This table contains 12 films that contain boron together with their surface energy, band gap and ionisation energy. None of the values were taken from elsewhere, since I calculated all of them with PBEsol in VASP 6.6.1.

| crystal | crystal structure | film | surface energy (J/m²) | band gap (eV) | ionisation energy (eV) |
|---|---|---|---|---|---|
| B2PN(11-20) | P3m1 | 8.6 Å | 0.1 | 0.73 | 4.71 |
| In2BAs3(11-20) | P3m1 | 4.0 Å | 0.2 | 1.42 | 5.29 |
| GaInBP3(11-20) | P3m1 | 7.5 Å | 0.4 | 0.87 | 5.14 |
| GaBP2(11-20) | R3m | 3.5 Å | 0.6 | 1.51 | 5.70 |
| Al2GaBSb2As2(010) | Cm | 10.0 Å | 0.6 | 0.63 | 5.07 |
| Al2B2SbAs3(010) | Cm | 7.4 Å | 0.7 | 0.38 | 4.87 |
| AlBSbAs(11-20) | R3m | 3.8 Å | 0.7 | 1.24 | 5.31 |
| AlB4As5(11-20) | R3m | 7.0 Å | 1.1 | 0.45 | 5.14 |
| LaBO3(010) | Pnma | 7.6 Å | 1.3 | 3.53 | 6.33 |
| BAsO4(100) | I-4 | 9.0 Å | 1.4 | 3.12 | 8.46 |
| B5SbAs4(11-20) | R3m | 6.9 Å | 1.5 | 0.30 | 5.12 |
| BAs(110) | zinc blende | 8.5 Å | 1.7 | 0.35 | 5.19 |

The ionisation energy ranges from 4.71 eV for B2PN(11-20) to 8.46 eV for BAsO4(100). Crystals with a larger band gap mostly have a higher ionisation energy as well, though this is a tendency and not a strict rule.

An example that breaks the pattern is B2PN(11-20) compared with BAs(110). Its band gap (0.73 eV) is larger than that of BAs(110) (0.35 eV), and still its ionisation energy (4.71 eV) is lower than the 5.19 eV of BAs(110). A further exception in my data is Al2B2SbAs3(010) compared with B5SbAs4(11-20). Although the band gap of Al2B2SbAs3(010) is larger (0.38 eV, against 0.30 eV for B5SbAs4(11-20)), its ionisation energy is lower, at 4.87 eV compared with 5.12 eV.